The table below lists the band gaps of 8 crystals of space group Pm that contain phosphorus, calculated with PW91 in GPAW 26.7.0. Note the two steps: the structures were relaxed with PBE, and the properties were calculated afterwards with a different method. You do not need a calculation for the mean atomic mass: it is determined by the formula alone.

```
crystal        band gap (eV)  mean atomic mass (u)
Al2BP3                 0.939                  26.3
Al3GaB2P6              0.906                  29.8
Si5GeP8                0.000                  32.9
AlGaBP3                0.904                  33.4
AlGa3B2P6              0.862                  37.0
Al4Sb2AsP              0.730                  57.2
Al3GaIn4As2P6          0.378                  59.1
AlGaSbP                0.000                  62.4
```

The mean atomic mass and the band gap tend to move in opposite directions in this table, although not every pair of crystals follows the pattern. One exception is Al4Sb2AsP, whose mean atomic mass of 57.2 u is higher than the 32.9 u of Si5GeP8, whilst its band gap, 0.730 eV, is larger than 0.000 eV. Averaged over the 4 crystals that contain boron, the band gap comes to 0.903 eV. The other crystals average 0.277 eV.